Computed minimum optical phonon frequency, minimum direct gap, maximum zone-centre phonon frequency without LO shift and volume per atom for a set of crystals that contain silver

Listed below are 7 crystals that contain silver with their minimum optical phonon frequency, minimum direct gap, maximum zone-centre phonon frequency without LO shift and volume per atom, calculated in the unnamed code at the PBEsol level.

| crystal | structure | min. optical phonon at Γ (cm⁻¹) | minimum direct gap (eV) | max. phonon at Γ, no LO shift (cm⁻¹) | volume per atom (Å³) |
|---|---|---|---|---|---|
| GaCd2AgSe4 | I-42m | 32.8 | 0.32 | 234 | 26.174 |
| BaLiAgGeSe4 | I-4 | 38.1 | 0.60 | 320 | 25.333 |
| ZnAg2O4 | I4_1/amd | 68.5 | 0.71 | 640 | 13.020 |
| AlAgSe2 | P3m1 | 52.6 | 1.01 | 360 | 20.866 |
| CuAgI2 | P3m1 | 27.4 | 1.02 | 144 | 29.546 |
| Al2CuAgTe4 | I-4 | 43.1 | 1.06 | 317 | 28.306 |
| AlAgTe2 | I-42d | 31.8 | 1.10 | 311 | 29.872 |

Ordering the crystals by volume per atom shows that the minimum optical phonon frequency is generally lower where the volume per atom is larger. Compared with GaCd2AgSe4, Al2CuAgTe4 has a larger volume per atom (28.306 Å³ against 26.174 Å³) but a minimum optical phonon frequency that is higher (43.1 cm⁻¹ against 32.8 cm⁻¹). This pair runs against the tendency. In the table, the volume per atom of AlAgTe2 (29.872 Å³) is the largest, and that of ZnAg2O4 (13.020 Å³) the smallest.